Calculated maximum atomic spin moments for crystals of 5 elements

Here are maximum atomic spin moments for 10 crystals of 5 elements. None of these are measured. They were calculated with r2SCAN in the unnamed plane-wave code. Unlike the other columns, the mean atomic mass is not computed. The formula gives it.

| crystal | structure | max. spin moment of an atom (μB) | mean atomic mass (u) |
|---|---|---|---|
| BaCaAlRuO6 | F-43m | 1.7 | 40.1 |
| In4CoNi5AgPd | Pmm2 | 1.8 | 85.5 |
| Fe2TeSO8F2 | C2 | 4.0 | 31.2 |
| LaScFeBiO6 | R3 | 3.9 | 54.5 |
| MnCo2Ni2Pt2Ru | P4/mmm | 3.7 | 97.7 |
| Li2CuWMoO8 | P1 | 0.7 | 37.3 |
| BaCaRuBO6 | F-43m | 1.6 | 38.5 |
| BaCaGaRuO6 | F-43m | 1.7 | 44.4 |
| TiZnCu2Se2S2 | Ama2 | 0.4 | 57.8 |
| ScCrFeCoO6 | R3 | 3.9 | 30.8 |

The largest maximum atomic spin moment in the table belongs to Fe2TeSO8F2. The smallest belongs to TiZnCu2Se2S2. There is no clear link between maximum atomic spin moment and mean atomic mass in these data. For the 3 crystals that contain iron, the mean maximum atomic spin moment comes to 3.9 μB. For all other crystals, it comes to 1.7 μB.

A caveat: calculations of this kind cannot tell us if every crystal here can be made. Some are known only on paper.